# Worked example: band gaps for crystals that contain silver

The band gaps of 11 crystals that contain silver are given below. These values come from calculations with HSE06 in PySCF. All crystal structures had been optimized with PBEsol before the calculations. The mean atomic mass is not a calculated result. It follows directly from the chemical formula.

| crystal | mean atomic mass (u) | band gap (eV) |
|---|---|---|
| CsIn2Ag2As3 (P-4m2) | 100.38 | 0.0 |
| LiAgTe (half-Heusler) | 80.80 | 0.9 |
| LiAgS (half-Heusler) | 48.96 | 1.0 |
| Ag4BrN (P-43m) | 87.57 | 1.2 |
| AgCl (CsCl type) | 71.66 | 1.5 |
| Ag2ICl (P3m1) | 94.52 | 1.7 |
| K4CuAgP2 (C2/m) | 48.72 | 1.7 |
| AgI (wurtzite) | 117.39 | 2.0 |
| AgCl (zinc blende) | 71.66 | 2.0 |
| AgI (zinc blende) | 117.39 | 2.0 |
| YAgO2 (P6_3/mmc) | 57.19 | 3.7 |

Does the mean atomic mass follow the band gap? For these crystals, no clear pattern emerges.